**Calculated density of states near the Fermi level and work function for sheets that contain selenium**

The table lists the density of states near the Fermi level and work function of 8 sheets that contain selenium. All values were calculated with LDA in GPAW 26.7.0 with local orbitals. The crystal structures were relaxed beforehand with PBE+D3(BJ). This is a different method.

| crystal | form | DOS within 0.2 eV of the Fermi level (states/eV per atom) | work function (eV) |
|---|---|---|---|
| TiWSe2S2 | 2 layers | 0.46 | 6.051 |
| ZrHfTe2Se2 | 2 layers | 0.21 | 5.174 |
| HfSnSe4 | 2 layers | 0.24 | 5.983 |
| TaSe2 | 4 layers | 0.77 | 5.695 |
| ZrSnSe4 | 2 layers | 0.26 | 6.003 |
| TaSnSe4 | single layer | 0.44 | 5.480 |
| TiSnSe2S2 | 2 layers | 0.19 | 6.132 |
| NbSeS | 2 layers | 0.87 | 5.933 |

Of all entries, the density of states near the Fermi level of NbSeS is highest (0.87 states/eV per atom). That of TiSnSe2S2 is lowest (0.19 states/eV per atom). Between work function and density of states near the Fermi level, no clear connection appears in this table. If only the 4 crystals that contain tin are taken, the mean density of states near the Fermi level is 0.28 states/eV per atom. For the others, the mean is 0.58 states/eV per atom.